Results for crystals that contain oxygen: Young's modulus, bulk modulus and volume per atom

The table lists the Young's modulus, bulk modulus and volume per atom of 9 crystals that contain oxygen, which we calculate with SevenNet-0 in SevenNet.

\begin{tabular}{lrrrr}
\hline
crystal & structure & Young's modulus (GPa) & bulk modulus (GPa) & volume per atom (Å³) \\
\hline
TiSiO4 & Cmmm & 344 & 239.58 & 9.32 \\
La2AlFeO6 & Fm-3m & 220 & 169.06 & 11.69 \\
SrLi2TaNbO7 & P4/mmm & 161 & 99.78 & 12.31 \\
Y4ZnP4O & P-43m & 104 & 88.32 & 20.71 \\
Sc2Al3InCu3O12 & Cm & 101 & 160.73 & 11.21 \\
SrCaMg2O8 & P-1 & 87 & 78.45 & 11.83 \\
Ba2ZnB6O12 & R-3 & 64 & 57.31 & 12.05 \\
K4TeO5 & P-1 & 47 & 33.95 & 17.71 \\
Cs3KP2O6F2 & Pmn2\_1 & 25 & 21.27 & 20.77 \\
\hline
\end{tabular}

The volume per atom spans from 9.32 Å³ for TiSiO4 to 20.77 Å³ for Cs3KP2O6F2. Crystals with a higher bulk modulus mostly have a smaller volume per atom. SrLi2TaNbO7 departs from this tendency. Its bulk modulus is higher than that of SrCaMg2O8 (99.78 GPa against 78.45 GPa), but its volume per atom is larger (12.31 Å³ against 11.83 Å³). Whether each crystal can be made lies outside what these calculations show, and some exist only on paper.